## Calculated mean nearest-neighbour distance and band gap of crystals of three elements

The following table holds 11 crystals of three elements. For each of them the mean nearest-neighbour distance and band gap were calculated with TM, and the program used was VASP.

```
crystal   structure  mean nearest-neighbour distance (Å)  band gap (eV)
MgAuP        P4/nmm                                2.616            0.0
WMoSi4       P4/nmm                                2.594            0.0
TaSiGe         F222                                2.576            0.0
CaCu2Ge2     I4/mmm                                2.560            0.0
TiNbSi4        Amm2                                2.501            0.0
InAgS2        I-42d                                2.492            0.5
CaSiAs2       I-42d                                2.490            0.8
MgSiAs2       I-42d                                2.415            1.1
VCuO2      P6_3/mmc                                1.913            0.0
LiNbO3          R3c                                1.910            3.7
MgCN2          R-3m                                1.470            3.8
```

Crystals with a larger mean nearest-neighbour distance mostly have a smaller band gap. One exception: InAgS2 has a larger mean nearest-neighbour distance than VCuO2 (2.492 Å against 1.913 Å), while its band gap is larger (0.5 eV against 0.0 eV). Of all the crystals in the table, MgAuP has the largest mean nearest-neighbour distance, 2.616 Å, and MgCN2 the smallest, 1.470 Å.